**Calculated values of formation energy, minimum direct gap, volume per atom and density for crystals of space group R3m**

The table lists the formation energy, minimum direct gap, volume per atom and density of 13 crystals of space group R3m, which we calculate with MS2 in GPAW.

| crystal | formation energy (eV/atom) | minimum direct gap (eV) | volume per atom (Å³) | density (g/cm³) |
|---|---|---|---|---|
| Al2AsP | -0.675 | 2.61 | 21.707 | 3.057 |
| KNbS3 | -1.066 | 1.61 | 23.693 | 3.199 |
| BeCdSeS | -0.750 | 2.31 | 20.887 | 4.620 |
| GaAlP2 | -0.591 | 2.37 | 20.616 | 3.195 |
| KNbO3 | -2.602 | 3.57 | 12.950 | 4.616 |
| NaCNO | -0.913 | 4.99 | 14.000 | 1.928 |
| CsClO3 | -0.684 | 5.78 | 20.143 | 3.567 |
| Ga2CS | -0.023 | 1.40 | 16.385 | 4.650 |
| RbClO3 | -0.667 | 5.69 | 17.864 | 3.140 |
| CuAgCl2 | -0.302 | 0.40 | 22.301 | 4.511 |
| KNbSe3 | -0.815 | 0.85 | 27.194 | 4.505 |
| KClO3 | -0.656 | 5.60 | 16.724 | 2.433 |
| MgCdSeS | -1.026 | 2.13 | 25.625 | 4.014 |

We find no clear link between formation energy and volume per atom here.